## The density of states near the Fermi level and work function of films that contain phosphorus

The table lists the density of states near the Fermi level and work function of 9 films that contain phosphorus, calculated with r2SCAN in VASP. The calculations start from structures relaxed earlier with PBE.

<table>
<tr><th>crystal</th><th>crystal structure</th><th>film</th><th>DOS within 0.2 eV of the Fermi level (states/eV per atom)</th><th>work function (eV)</th></tr>
<tr><td>NbPS(001)</td><td>Immm</td><td>12.0 Å</td><td>0.291</td><td>5.16</td></tr>
<tr><td>Cr2AsP(010)</td><td>–</td><td>7 Å, P at the surface</td><td>0.382</td><td>4.79</td></tr>
<tr><td>Li2GaPTe(110)</td><td>P4/mmm</td><td>10.2 Å</td><td>0.224</td><td>4.72</td></tr>
<tr><td>TaNb3AsP3(010)</td><td>Cm</td><td>8.4 Å</td><td>0.580</td><td>4.71</td></tr>
<tr><td>TaNb5P6(010)</td><td>Imm2</td><td>10.0 Å</td><td>0.475</td><td>4.71</td></tr>
<tr><td>AlIn2P3(10-10)</td><td>P-3m1</td><td>13.2 Å</td><td>0.238</td><td>4.70</td></tr>
<tr><td>Mo2AsP(100)</td><td>Pmn2_1</td><td>6.6 Å</td><td>0.722</td><td>4.45</td></tr>
<tr><td>TaNbP2(11-20)</td><td>P-6m2</td><td>6.6 Å</td><td>0.501</td><td>4.12</td></tr>
<tr><td>LaNi2P2(100)</td><td>I4/mmm</td><td>6.0 Å</td><td>0.773</td><td>3.90</td></tr>
</table>

Of the crystals listed, LaNi2P2(100) has the highest density of states near the Fermi level, at 0.773 states/eV per atom, and Li2GaPTe(110) the lowest density of states near the Fermi level, at 0.224 states/eV per atom. On the whole, the density of states near the Fermi level falls as the work function rises, though not in every case. The tendency does not hold for NbPS(001) and Li2GaPTe(110): the work function of NbPS(001) is larger (5.16 eV against 4.72 eV), but its density of states near the Fermi level, 0.291 states/eV per atom, is higher than that of Li2GaPTe(110), 0.224 states/eV per atom. The work function hardly separates TaNb5P6(010) from AlIn2P3(10-10), at 4.71 eV and 4.70 eV, while the density of states near the Fermi level does, at 0.475 states/eV per atom and 0.238 states/eV per atom.